Below are calculated electron affinity and minimum direct gap for 11 films that contain indium. Method: HSE06, program: VASP. All structures come from an earlier relaxation with PBEsol.

| crystal | crystal structure | film | electron affinity (eV) | minimum direct gap (eV) |
|---|---|---|---|---|
| Ga4InAs5(100) | I-4 | 4.6 Å | 4.021 | 1.008 |
| InTe(101) | I4/mcm | 5.4 Å | 3.889 | 1.036 |
| InSb(110) | zinc blende | 13.8 Å | 3.696 | 1.173 |
| Al2Ga2InP5(100) | I-4m2 | 5.9 Å | 4.880 | 1.239 |
| InN(11-20) | wurtzite | 7.1 Å | 4.608 | 1.425 |
| LiInTe2(11-20) | P3m1 | 11.3 Å | 4.187 | 1.709 |
| YSc2InN4(100) | I4/mmm | 11.6 Å | 2.279 | 2.078 |
| ScInSO(11-20) | – | 7 Å, O at the surface | 2.865 | 2.135 |
| GaInAs2(11-20) | R3m | 4.2 Å | 3.289 | 2.441 |
| AlInP2(11-20) | P3m1 | 8.0 Å | 3.559 | 2.600 |
| ScInN2(010) | – | 9 Å, Sc at the surface | 2.242 | 2.911 |

ScInN2(010) has the largest minimum direct gap in the table at 2.911 eV, and Ga4InAs5(100) the smallest at 1.008 eV. As a rule, though with exceptions, the electron affinity is smaller where the minimum direct gap is larger. This does not hold for Al2Ga2InP5(100) and Ga4InAs5(100), though: the minimum direct gap of Al2Ga2InP5(100) is larger (1.239 eV compared with 1.008 eV), yet its electron affinity is larger than that of Ga4InAs5(100) (4.880 eV compared with 4.021 eV). InN(11-20) and InTe(101) are another exception: InN(11-20) has the larger minimum direct gap (1.425 eV against 1.036 eV), yet its electron affinity is larger (4.608 eV against 3.889 eV). Averaged over the 3 crystals that contain scandium, the minimum direct gap is 2.375 eV. For the rest it is 1.579 eV.